We report here the maximum gap near the Fermi level and maximum atomic spin moment of 9 point defects in crystals that contain oxygen, as calculated at the mBJ level in VASP. All calculations were carried out on structures relaxed beforehand with r2SCAN.

| crystal | crystal structure | defect | max. gap near the Fermi level (eV) | max. spin moment of an atom (μB) |
|---|---|---|---|---|
| HfSiO4 | I4_1/amd | Na-doped, cell of 36 atoms | 4.2 | 0.5 |
| Mg3ZnO4 | C2/m | Au-doped, cell of 32 atoms | 1.6 | 0.5 |
| BPO4 | I-4 | Si-doped, cell of 30 atoms | 6.8 | 0.3 |
| SnSiO4 | Cmmm | 6.25% N | 3.7 | 0.7 |
| B6O | R-3m | 25% N | 1.4 | 0.4 |
| Sr2ZrTiO6 | I4/m | 4.17% N | 2.1 | 0.7 |
| KLaTi2O6 | P4/mmm | Hf-doped, cell of 40 atoms | 2.6 | 0.1 |
| Sr3GeO5 | P-43m | Bi-doped, cell of 36 atoms | 2.5 | 0.2 |
| AlBO3 | R-3c | Ni-doped, cell of 40 atoms | 4.1 | 1.3 |

At 1.3 μB, the maximum atomic spin moment of Ni-doped AlBO3 is the largest in the set. The smallest value, 0.1 μB, belongs to Hf-doped KLaTi2O6. No clear relationship between the maximum gap near the Fermi level and the maximum atomic spin moment is apparent in this table.